Table of calculated surface energy, mean nearest-neighbour distance and band gap: films with (100) faces that contain phosphorus

Using GPAW with PBE, we calculated the surface energy, mean nearest-neighbour distance and band gap of 9 films with (100) faces that contain phosphorus. The table summarizes the values.

| crystal | crystal structure | film | surface energy (J/m²) | mean nearest-neighbour distance (Å) | band gap (eV) |
|---|---|---|---|---|---|
| Al3AsP2(100) | I-4m2 | 9.9 Å | 0.83 | 2.3801 | 0.90 |
| TaNbP2(100) | Imm2 | 6.7 Å | 2.63 | 2.4652 | 0.00 |
| In3AsP2(100) | I-4m2 | 8.5 Å | 0.53 | 2.5711 | 1.02 |
| LiP5(100) | Pna2_1 | 5.3 Å | 0.60 | 2.2741 | 0.66 |
| Co2ReWP2(100) | Pmn2_1 | 3.8 Å | 2.27 | 2.2908 | 0.00 |
| Al5AsP4(100) | I-4 | 8.8 Å | 1.42 | 2.3666 | 0.62 |
| In2AsP(100) | Pmn2_1 | 4.3 Å | 0.41 | 2.5465 | 1.69 |
| NbP(100) | I4_1md | 6.7 Å | 2.58 | 2.4594 | 0.00 |
| Al2AsP(100) | P-4m2 | 13.9 Å | 0.80 | 2.4061 | 0.90 |

In most cases, a larger band gap goes together with a lower surface energy. Comparing Al3AsP2(100) with LiP5(100) shows an exception. The band gap of Al3AsP2(100) is larger (0.90 eV against 0.66 eV), while its surface energy is higher (0.83 J/m² against 0.60 J/m²).